Below, the shear modulus, transverse speed of sound and Poisson's ratio are listed for 7 crystals that contain cadmium. These values were obtained from calculations with PET-OMat-S+D3(BJ) in UPET. Calculations of this kind do not show whether all of these crystals can be made, and some of them exist only on paper.

| crystal | structure | shear modulus (GPa) | transverse speed of sound (km/s) | Poisson's ratio |
|---|---|---|---|---|
| Na2CdSe2 | Ibam | 11.37 | 1.65 | 0.31 |
| Cd3HgTe2SeS | Cm | 13.25 | 1.47 | 0.36 |
| ZnCdHgTe3 | P3m1 | 14.11 | 1.48 | 0.35 |
| Cd6TeS5 | P31m | 14.88 | 1.72 | 0.37 |
| CdHg2S3 | Cmc2_1 | 15.13 | 1.52 | 0.38 |
| CdZnS2 | P3m1 | 21.56 | 2.19 | 0.35 |
| Ga2CdSiAs4 | I-42m | 33.71 | 2.56 | 0.28 |

The shear modulus ranges from 11.37 GPa for Na2CdSe2 to 33.71 GPa for Ga2CdSiAs4. A tendency can be seen for the transverse speed of sound to be higher where the shear modulus is higher. This does not hold for ZnCdHgTe3 and Na2CdSe2. The shear modulus of ZnCdHgTe3 is higher (14.11 GPa against 11.37 GPa), but its transverse speed of sound is lower, at 1.48 km/s against 1.65 km/s.